### Band gap and density of crystals of space group P-3m1 that contain oxygen

Each row is one of 8 crystals of space group P-3m1 that contain oxygen, and the columns give its band gap and density as calculated with LDA+U using SIESTA.

```
crystal    band gap (eV)  density (g/cm³)
Sr2NiPtO6           1.09              7.0
ScGaCu2O4           1.42              5.5
AlGaCu2O4           1.74              5.9
TiGeO4              2.85              2.3
ScAlCu2O4           2.24              5.0
Ca2NiPtO6           1.18              6.2
ScInCu2O4           1.01              5.7
AlInCu2O4           0.99              6.0
```

As a rule, the larger the band gap, the lower the density, though not without exceptions. One pair that goes against it is Sr2NiPtO6 (band gap 1.09 eV, density 7.0 g/cm³) and AlInCu2O4 (band gap 0.99 eV, density 6.0 g/cm³). Sr2NiPtO6 has the larger band gap, yet its density is higher. A series in which one element moves down its group shows the band gap decreasing at every step: ScAlCu2O4 2.24 eV, ScGaCu2O4 1.42 eV, ScInCu2O4 1.01 eV. Start with the extremes: the band gap is largest for TiGeO4, at 2.85 eV, and smallest for AlInCu2O4, at 0.99 eV.